Crystals that contain indium: density of states near the Fermi level, volume per atom and density

Calculations with rSCAN, performed in GPAW, provide the density of states near the Fermi level, volume per atom and density of 14 crystals that contain indium, which are shown in the table. The mean atomic mass is not a result of the calculations. It follows directly from the chemical formula.

| crystal | structure | DOS within 0.2 eV of the Fermi level (states/eV per atom) | volume per atom (Å³) | density (g/cm³) | mean atomic mass (u) |
|---|---|---|---|---|---|
| Sc6In2O | Fm-3m | 1.10 | 20.029 | 4.75 | 57 |
| InP | rock salt | 0.49 | 20.658 | 5.86 | 73 |
| InTe | rock salt | 0.48 | 30.206 | 6.66 | 121 |
| InAs | rock salt | 0.54 | 22.892 | 6.88 | 95 |
| ScIn3 | Cu3Au type | 0.49 | 22.540 | 7.17 | 97 |
| TiIn | P4/mmm | 0.71 | 18.815 | 7.18 | 81 |
| InSn | P3m1 | 0.47 | 26.823 | 7.23 | 117 |
| YIn3 | Cu3Au type | 0.45 | 24.429 | 7.36 | 108 |
| LaIn3 | Cu3Au type | 0.50 | 26.950 | 7.45 | 121 |
| InC | rock salt | 0.50 | 13.634 | 7.72 | 63 |
| In2Ag | antifluorite | 0.35 | 24.043 | 7.77 | 113 |
| In2Pd | antifluorite | 0.36 | 21.739 | 8.56 | 112 |
| In2Rh | antifluorite | 0.49 | 21.063 | 8.74 | 111 |
| In2Pt | antifluorite | 0.36 | 21.830 | 10.77 | 142 |

Of all the entries, In2Ag shows the lowest density of states near the Fermi level and Sc6In2O the highest, with values of 0.35 states/eV per atom and 1.10 states/eV per atom respectively. Crystals with a higher density of states near the Fermi level tend to have a lower mean atomic mass, although the relation is not strict. The comparison of LaIn3 with YIn3 runs against this pattern. Although LaIn3 has a higher density of states near the Fermi level (0.50 states/eV per atom versus 0.45 states/eV per atom), its mean atomic mass of 121 u is higher than that of YIn3 (108 u).